Calculations with LDA in Quantum ESPRESSO give the change in volume per atom and distance to the site's neighbours shown here. The set holds 8 point defects in crystals that contain nitrogen.

```
crystal   crystal structure                      defect  change in volume (%)  mean distance to neighbours (Å)
LaSc3N                Pm-3m                     14.3% O                 -0.04                            2.280
NbN                  I4_1md                      10% Ge                  5.99                            2.380
Nb5C2N3               P-6m2                      20% Ti                 -1.70                            2.175
TaWN2                 P-6m2                       25% O                 10.13                            2.427
Ti2Nb3N5              P-6m2                      25% Hf                  2.00                            2.234
HfN               rock salt  Sn-doped, cell of 32 atoms                  1.57                            2.266
ZrTiN2                 R-3m                    14.3% Pb                  3.11                            2.410
GaInN2                 P3m1   O-doped, cell of 36 atoms                  0.38                            2.101
```

As a rule, a larger change in volume per atom goes with a larger distance to the site's neighbours. Some crystals may not follow it. Not every crystal fits. Ti2Nb3N5 with 25% Hf has a larger change in volume per atom than LaSc3N with 14.3% O (2.00 % against -0.04 %), but a smaller distance to the site's neighbours (2.234 Å against 2.280 Å). At the top of the range is TaWN2 with 25% O, with the largest change in volume per atom: 10.13 %. At the bottom is Nb5C2N3 with 20% Ti, with -1.70 %.